Each row is one of 6 crystals that contain titanium. The columns give the Debye temperature, density and volume per atom. These are calculated values (PBEsol+U, the unnamed code).

| crystal | structure | elastic Debye temperature (K) | density (g/cm³) | volume per atom (Å³) |
|---|---|---|---|---|
| HfTiPb2O6 | P4mm | 317.9 | 9.1 | 13.4 |
| BaSrHfTiO6 | Pmmm | 543.6 | 6.9 | 13.2 |
| Ba2ZrTiO6 | P4/mmm | 569.2 | 6.2 | 13.6 |
| BaSrZrTiO6 | F-43m | 587.1 | 5.8 | 13.2 |
| ZrHfTiGeO8 | P2 | 436.1 | 5.7 | 12.5 |
| TiSiO4 | F-43m | 454.1 | 1.9 | 20.7 |

Knowing the density of a crystal in this table does not help you guess its Debye temperature. BaSrZrTiO6 and ZrHfTiGeO8 have almost the same density, 5.8 g/cm³ and 5.7 g/cm³. Their Debye temperature differs clearly: 587.1 K for BaSrZrTiO6, 436.1 K for ZrHfTiGeO8. The mean Debye temperature is 566.6 K for the 3 crystals that contain barium. It is 402.7 K for the remaining crystals.